### Crystals of space group R3 that contain oxygen: minimum direct gap and elastic constant C12

We consider 7 crystals of space group R3 that contain oxygen. Their minimum direct gap and elastic constant C12 were calculated with Quantum ESPRESSO at the PBEsol level and are listed below.

| crystal | minimum direct gap (eV) | C12 (GPa) |
|---|---|---|
| Y3AlO6 | 4.672 | 148 |
| Al3InO6 | 3.765 | 162 |
| Li2TaSbO6 | 3.524 | 49 |
| LiHgAs3O6 | 2.090 | 22 |
| MgZnSn2O6 | 2.084 | 137 |
| NaHgAs3O6 | 1.754 | 28 |
| KHgAs3O6 | 1.717 | 26 |

Y3AlO6 shows the largest minimum direct gap in the table (4.672 eV), while the smallest belongs to KHgAs3O6 (1.717 eV). On the whole, the crystals with the larger minimum direct gap are also those with the higher elastic constant C12.

An exception is LiHgAs3O6. Its minimum direct gap of 2.090 eV exceeds the 1.754 eV of NaHgAs3O6, but its elastic constant C12, 22 GPa, is lower than that of NaHgAs3O6, 28 GPa. The minimum direct gap of LiHgAs3O6, 2.090 eV, lies close to that of MgZnSn2O6, 2.084 eV. The elastic constant C12, however, is 22 GPa for LiHgAs3O6 and 137 GPa for MgZnSn2O6. Along LiHgAs3O6 2.090 eV, NaHgAs3O6 1.754 eV, KHgAs3O6 1.717 eV, where one element descends its group, the minimum direct gap falls steadily. Of the crystals in the table, 3 contain mercury. Their mean minimum direct gap is 1.854 eV, and that of the others 3.511 eV. Whether all of these crystals can actually be made is not shown by calculations of this kind, and some of them exist only on paper.